This table covers 11 crystals that contain carbon. It gives their minimum optical phonon frequency and maximum zone-centre phonon frequency without LO shift, calculated with PET-OMAD-S. The program was UPET 0.3.1. The mean atomic mass is taken directly from the formula.

| crystal | min. optical phonon at Γ (cm⁻¹) | mean atomic mass (u) | max. phonon at Γ, no LO shift (cm⁻¹) |
|---|---|---|---|
| LuC2 (I4/mmm) | 297.6 | 66.33 | 1568.9 |
| TiVC2 (P4/mmm) | 278.8 | 30.71 | 679.0 |
| ZrTaC2 (P4/mmm) | 187.2 | 74.05 | 636.2 |
| TiWC (P3m1) | 177.0 | 81.24 | 684.0 |
| HfTaC2 (P-6m2) | 145.2 | 95.87 | 709.9 |
| Si5GeC4 (Cm) | 133.9 | 26.11 | 806.1 |
| NbWSiC (R3m) | 124.1 | 79.21 | 652.0 |
| Ta2NbMoC4 (Cm) | 99.9 | 74.85 | 712.8 |
| NbWCO (P3m1) | 79.2 | 76.19 | 755.4 |
| GeSn2C3 (C2/m) | 39.2 | 57.68 | 1321.9 |
| Hf3Ti3C4 (P3m1) | -35.7 | 72.71 | 639.1 |

The minimum optical phonon frequency does not predict the mean atomic mass here. No clear tendency is visible. The minimum optical phonon frequency is highest for LuC2, 297.6 cm⁻¹, and lowest for Hf3Ti3C4, -35.7 cm⁻¹. The table marks imaginary frequencies with a negative sign. One such frequency is enough: the structure is not stable in this form.